**Tabulated mean nearest-neighbour distance, density, formation energy and lattice parameter c of crystals of space group Pc that contain arsenic**

Calculations with PBE, carried out in VASP, provide the mean nearest-neighbour distance, density, formation energy and lattice parameter c of the 12 crystals of space group Pc that contain arsenic listed below.

| crystal | mean nearest-neighbour distance (Å) | density (g/cm³) | formation energy (eV/atom) | c (Å) |
|---|---|---|---|---|
| TaNbSbAs | 2.68 | 9.962 | -0.26 | 6.54 |
| Al3Ga3Sb4As2 | 2.59 | 4.579 | -0.20 | 7.40 |
| Nb2AsP | 2.57 | 7.192 | -0.84 | 6.27 |
| TaNbAsP | 2.56 | 9.386 | -0.78 | 6.26 |
| Ta2AsP | 2.56 | 11.590 | -0.72 | 6.26 |
| AlGaSbAs | 2.53 | 4.556 | -0.27 | 7.31 |
| Al3Ga3Sb2As4 | 2.52 | 4.469 | -0.30 | 7.23 |
| GaInAsP | 2.46 | 4.832 | -0.29 | 7.15 |
| Nb2AsN | 2.22 | 7.357 | -0.54 | 5.89 |
| TaNbAsN | 2.17 | 9.089 | -0.56 | 6.26 |
| AlGa2InAs2N2 | 2.12 | 5.280 | -0.23 | 6.33 |
| AlGaAsN | 2.05 | 4.299 | -0.32 | 6.35 |

At 7.40 Å, the lattice parameter c of Al3Ga3Sb4As2 is the largest in this set. That of Nb2AsN, at 5.89 Å, is the smallest. As a rule, though not without exceptions, the crystals with the larger lattice parameter c are also those with the higher formation energy. This does not hold for Nb2AsP and Nb2AsN. The lattice parameter c is 6.27 Å for Nb2AsP and 5.89 Å for Nb2AsN, whereas the formation energy is -0.84 eV/atom for Nb2AsP and -0.54 eV/atom for Nb2AsN, so that the formation energy of Nb2AsP is lower. A further exception concerns Al3Ga3Sb2As4 and AlGa2InAs2N2: Al3Ga3Sb2As4 has the larger lattice parameter c (7.23 Å against 6.33 Å), yet its formation energy (-0.30 eV/atom) is lower than that of AlGa2InAs2N2 (-0.23 eV/atom). Nb2AsP and AlGa2InAs2N2 have almost equal lattice parameters c, 6.27 Å and 6.33 Å. Their formation energies, however, are clearly different: -0.84 eV/atom and -0.23 eV/atom. Separating the 4 crystals that contain antimony from the rest gives mean lattice parameters c of 7.12 Å and 6.35 Å, respectively. PBE usually gives volumes slightly larger than measured, and therefore densities slightly too low. Not every crystal considered here is necessarily one that can be made. Calculations of this kind do not decide that, and some of the crystals exist only on paper.